This section collects densities of states near the Fermi level for 10 crystals with the half-Heusler structure. The values are results of WC calculations carried out with FLEUR. The geometries were taken from an earlier relaxation with PBEsol. The mean atomic mass requires no calculation of the crystal. It is obtained from the formula alone.

```
crystal  DOS within 0.2 eV of the Fermi level (states/eV per atom)  mean atomic mass (u)
ErAuSn                                                         6.1                   161
GaCuC                                                          0.0                    48
PdRuGe                                                         0.8                    93
ErAgSn                                                         6.2                   131
InAuSn                                                         0.3                   144
CoWSi                                                          1.4                    90
HfAlPd                                                         1.8                   104
CaAuAs                                                         0.1                   104
ErHgSn                                                         6.1                   162
ErCuSn                                                         6.0                   117
```

The density of states near the Fermi level ranges from 0.0 states/eV per atom for GaCuC to 6.2 states/eV per atom for ErAgSn. When the crystals are compared pairwise, the one with the higher mean atomic mass mostly has the higher density of states near the Fermi level too. An exception is found in InAuSn and HfAlPd. The mean atomic mass is 144 u for InAuSn and 104 u for HfAlPd, so InAuSn has the higher mean atomic mass, while its density of states near the Fermi level, 0.3 states/eV per atom, is lower than that of HfAlPd, 1.8 states/eV per atom. The same kind of deviation is seen between CaAuAs and CoWSi. The mean atomic mass of CaAuAs is higher than that of CoWSi (104 u and 90 u), and yet the density of states near the Fermi level of CaAuAs is lower, at 0.1 states/eV per atom against 1.4 states/eV per atom.